For this table I ran the unnamed code with r2SCAN on 13 crystals that contain zinc and took their band gap, longitudinal speed of sound and shear modulus from the output.

| crystal | structure | band gap (eV) | longitudinal speed of sound (km/s) | shear modulus (GPa) |
|---|---|---|---|---|
| ZnCdTe2 | Cm | 1.37 | 3.50 | 18.65 |
| NaZnGe | P4/nmm | 0.00 | 3.85 | 20.64 |
| Zn3Te2Se | P3m1 | 1.10 | 4.01 | 26.33 |
| ZnNiSn2 | P-3m1 | 0.00 | 4.18 | 39.79 |
| ZnAg2SnS4 | I-42m | 0.67 | 4.24 | 17.96 |
| ZnCdSeS | Pmm2 | 1.46 | 4.31 | 22.47 |
| ZnSnP2 | I-42d | 1.25 | 5.40 | 43.66 |
| Mg7Zn | P-6m2 | 0.00 | 5.65 | 23.37 |
| ZnAl2SiAs4 | I-42m | 1.64 | 5.75 | 46.38 |
| ZnAlPSe | R3m | 2.49 | 5.81 | 40.90 |
| Mg2ZnCdO4 | Amm2 | 2.01 | 5.86 | 29.31 |
| ZnO | P6_3mc | 1.16 | 5.99 | 41.49 |
| ZnCd2Co6Si3 | Cmmm | 0.00 | 6.03 | 94.20 |

As far as I can see, longitudinal speed of sound and shear modulus tend to rise together here. An exception I noticed is Mg2ZnCdO4: its longitudinal speed of sound of 5.86 km/s is above the 5.40 km/s of ZnSnP2, but its shear modulus, 29.31 GPa, is lower than the 43.66 GPa I get for ZnSnP2.

I see this again for Mg7Zn against ZnNiSn2. The values of 5.65 km/s and 4.18 km/s make Mg7Zn the one with the higher longitudinal speed of sound, whereas its shear modulus, at 23.37 GPa, is lower than the value for ZnNiSn2, 39.79 GPa. ZnCd2Co6Si3 comes out on top in longitudinal speed of sound at 6.03 km/s, while ZnCdTe2 sits at the bottom with 3.50 km/s.